Volume per atom and formation energy across a set of crystals that contain tellurium

The entries of the following table give the volume per atom and formation energy of 14 crystals that contain tellurium, as computed with PET-OMat-S in UPET. The mean atomic mass listed in the table is obtained from the formula, not from the calculations.

```
crystal,structure,volume per atom (Å³),formation energy (eV/atom),mean atomic mass (u)
Al4Te,P4_2/nmc,21.294,0.219,47.1
Ca2Ag2TeC,P-6m2,22.963,0.079,72.6
Hg4TeSe2S,Pm,31.328,-0.151,140.0
Bi4Te3,R-3m,35.677,-0.157,174.1
ZnHgSnTe3,Imm2,37.246,-0.198,127.9
Ru3Te5Se,Cm,23.378,-0.225,113.4
Ge2Sn4Te3Se3,P2/m,28.347,-0.276,103.3
PdTeSe,C2/m,22.905,-0.325,104.3
ZnPbTe2,P3m1,37.573,-0.327,131.9
Cd3Te2Se,Cm,34.128,-0.505,111.9
Cd3TeSe2,P6_3mc,31.992,-0.556,103.8
Cs2Te3,Cmc2_1,48.320,-0.775,129.7
K2ZnTe2,Ibam,36.908,-0.886,79.8
KY3TeSeS3,P-6,40.832,-1.391,67.6
```

Sorting the crystals by volume per atom reveals a general tendency for the formation energy to be lower where the volume per atom is larger. The trend does not hold for every pair. For Hg4TeSe2S the volume per atom is 31.328 Å³, larger than the 22.905 Å³ of PdTeSe, but the formation energy of Hg4TeSe2S is -0.151 eV/atom, which is higher than the -0.325 eV/atom found for PdTeSe. The volume per atom is nearly identical for ZnHgSnTe3 and K2ZnTe2, at 37.246 Å³ and 36.908 Å³, but their formation energy differs markedly, being -0.198 eV/atom and -0.886 eV/atom respectively. The two ends of the range in volume per atom are marked by Cs2Te3, with 48.320 Å³, and by Al4Te, with 21.294 Å³.